For this comparison I took 10 films that contain copper and calculated their electron affinity, ionisation energy and band gap with r2SCAN, using GPAW. Before these calculations, I had relaxed the crystal structures with PBE.

```
crystal,crystal structure,film,electron affinity (eV),ionisation energy (eV),band gap (eV)
CaCuP(11-20),P6_3/mmc,4.0 Å,2.756,3.89,1.1
InCuTe2(110),I-42d,6.7 Å,4.306,5.02,0.7
Cu2SnS3(010),Cc,5.8 Å,4.843,5.07,0.2
ScCuS2(11-20),P3m1,5.6 Å,3.924,5.10,1.2
GaCuTe2(110),I-42d,6.5 Å,4.441,5.12,0.7
AlCuTe2(110),I-42d,10.8 Å,4.063,5.23,1.2
GaCuSe2(110),I-42d,8.0 Å,4.078,5.32,1.2
LiCuCl2(11-20),P3m1,7.8 Å,2.678,5.44,2.8
CuAgCl2(11-20),P3m1,7.9 Å,3.940,5.57,1.6
GaCuPCl(11-20),R3m,7.7 Å,3.563,5.62,2.1
```

Of all the crystals in the table, Cu2SnS3(010) has the largest electron affinity, 4.843 eV. The smallest electron affinity, 2.678 eV, belongs to LiCuCl2(11-20). As a rule of thumb, the electron affinity and the band gap pull in opposite directions here: where the electron affinity is larger, the band gap tends to be smaller.

The tendency does not hold for CuAgCl2(11-20) compared with CaCuP(11-20). Although the electron affinity of CuAgCl2(11-20) is larger (3.940 eV against 2.756 eV), its band gap, 1.6 eV, is larger than the 1.1 eV of CaCuP(11-20). On average, the electron affinity is 3.394 eV for the 3 crystals that contain chlorine and 4.059 eV for the rest.